# Calculated formation energy and lattice parameter a of crystals of space group P2/m that contain indium

The unnamed code was used with PBEsol to calculate the formation energy and lattice parameter a of 11 crystals of space group P2/m that contain indium. The table gives the results.

<table>
<tr><th>crystal</th><th>formation energy (eV/atom)</th><th>a (Å)</th></tr>
<tr><td>In4Cu7Au</td><td>0.02</td><td>5.3954</td></tr>
<tr><td>InAg2Sn</td><td>0.02</td><td>4.8597</td></tr>
<tr><td>Sc4Al3InN8</td><td>−1.37</td><td>5.3597</td></tr>
<tr><td>YSc2InN4</td><td>−1.40</td><td>5.6188</td></tr>
<tr><td>In4Co7Au</td><td>0.18</td><td>5.2784</td></tr>
<tr><td>In2Ag9Sb</td><td>−0.03</td><td>5.8994</td></tr>
<tr><td>Sc4Al2GaInN8</td><td>−1.25</td><td>5.3797</td></tr>
<tr><td>Sc4AlGa2InN8</td><td>−1.12</td><td>5.4415</td></tr>
<tr><td>In4Ni7Au</td><td>−0.09</td><td>5.2645</td></tr>
<tr><td>Sc4Ga3InN8</td><td>−0.99</td><td>5.4619</td></tr>
<tr><td>TaNb2In</td><td>0.22</td><td>5.5568</td></tr>
</table>

For In2Ag9Sb, the lattice parameter a is 5.8994 Å. No other crystal here reaches that. At the other end stands InAg2Sn, with 4.8597 Å. Knowing the formation energy of a crystal in this table says little about its lattice parameter a.